Lattice parameter a, lattice thermal conductivity at 300 K and minimum optical phonon frequency for a set of crystals of the CdI2 type

For 7 crystals of the CdI2 type we calculated the lattice parameter a, lattice thermal conductivity at 300 K and minimum optical phonon frequency with r2SCAN+D3(BJ), using VASP, and collected the results in the table below. No calculation went into the mean atomic mass. It is derived from the formula of each crystal.

| crystal | a (Å) | mean atomic mass (u) | lattice thermal conductivity at 300 K (W/(m K)) | min. optical phonon at Γ (cm⁻¹) |
|---|---|---|---|---|
| SnSe2 | 3.83 | 92.2 | 6.8 | 122.99 |
| HfS2 | 3.62 | 80.9 | 13.9 | 159.43 |
| PtO2 | 3.13 | 75.7 | 286.7 | 520.92 |
| SnS2 | 3.65 | 60.9 | 11.5 | 208.96 |
| ZrS2 | 3.67 | 51.8 | 13.4 | 164.21 |
| PdO2 | 3.06 | 46.1 | 207.9 | 512.78 |
| NiO2 | 2.78 | 30.2 | 253.9 | 531.20 |

Of the crystals listed, NiO2 has the highest minimum optical phonon frequency (531.20 cm⁻¹) and SnSe2 the lowest (122.99 cm⁻¹). Across the table, a higher minimum optical phonon frequency tends to go with a smaller lattice parameter a.

PtO2 and PdO2 go against this tendency. PtO2 has the higher minimum optical phonon frequency of the two (520.92 cm⁻¹ against 512.78 cm⁻¹), yet its lattice parameter a (3.13 Å) is larger than that of PdO2 (3.06 Å). Averaging the minimum optical phonon frequency over the 3 crystals that contain oxygen gives 521.63 cm⁻¹. The same average over the other crystals gives 163.90 cm⁻¹. Down one group of the periodic table, with everything else unchanged, the minimum optical phonon frequency does not follow a single direction: NiO2 531.20 cm⁻¹, PdO2 512.78 cm⁻¹, PtO2 520.92 cm⁻¹.